# Calculated values: formation energy and electronic permittivity of crystals of four elements

The table lists the formation energy and electronic permittivity of 8 crystals of four elements, calculated with PBE in VASP 6.6.1.

```
crystal     structure  formation energy (eV/atom)  electronic relative permittivity
Cs2GaAgF6       Fm-3m                     -2.4304                              2.58
Mg2ZrGeO6          R3                     -2.5939                              4.05
MgCdGe2O4          Pm                     -1.3948                              4.18
Ca2ZrTiO6        Amm2                     -3.1591                              4.34
Hf2SiSnO8        Pmmm                     -2.6799                              4.52
Ca2ZrTiO6        I4/m                     -3.1977                              5.37
Zr2HfTiO8       P-42m                     -3.3510                              5.69
NaTiCu3Se4      P-43m                     -0.6924                              6.73
```

The electronic permittivity is highest for NaTiCu3Se4, with 6.73, and lowest for Cs2GaAgF6, with 2.58. Knowing the electronic permittivity of one of these crystals gives little indication of its formation energy. The 4 crystals that contain titanium have a mean electronic permittivity of 5.53. For the others, the mean is 3.83.